Calculated values only: volume per atom, formation energy and density of 9 crystals that contain titanium, obtained with SevenNet at the SevenNet-l3i5 level. No calculation lies behind the mean atomic mass. It is fixed by the composition in the formula.

| crystal | volume per atom (Å³) | formation energy (eV/atom) | mean atomic mass (u) | density (g/cm³) |
|---|---|---|---|---|
| TiSiSnC (P3m1) | 18.72 | 0.575 | 51.67 | 4.584 |
| TiTa2Si4Ge2 (C222) | 15.19 | -0.427 | 74.15 | 8.107 |
| Ca2TiGeN4 (I-4) | 14.31 | -1.000 | 32.09 | 3.723 |
| TiTa2Nb5C4 (P3m1) | 14.13 | -0.554 | 76.86 | 9.031 |
| Ba3HfTi2O9 (Pmm2) | 13.94 | -3.182 | 55.35 | 6.592 |
| Mg2HfTiO6 (P4mm) | 13.53 | -2.807 | 37.10 | 4.554 |
| NaLaTiSnO6 (P4mm) | 12.80 | -2.561 | 42.45 | 5.508 |
| La2TiRuO6 (P4/mmm) | 12.54 | -2.605 | 52.28 | 6.920 |
| TiAl2PbO6 (I-42m) | 10.26 | -2.361 | 40.50 | 6.555 |

Between TiAl2PbO6 (10.26 Å³) and TiSiSnC (18.72 Å³) lies the whole spread of volume per atom in this table. The volume per atom mostly follows the formation energy: the higher the one, the larger the other, with some exceptions. TiAl2PbO6 and Ba3HfTi2O9 go against this: TiAl2PbO6 has the higher formation energy (-2.361 eV/atom against -3.182 eV/atom), yet its volume per atom is smaller, 10.26 Å³ against 13.94 Å³. Mean volume per atom: 12.61 Å³ for the 5 crystals that contain oxygen, 15.59 Å³ for all others.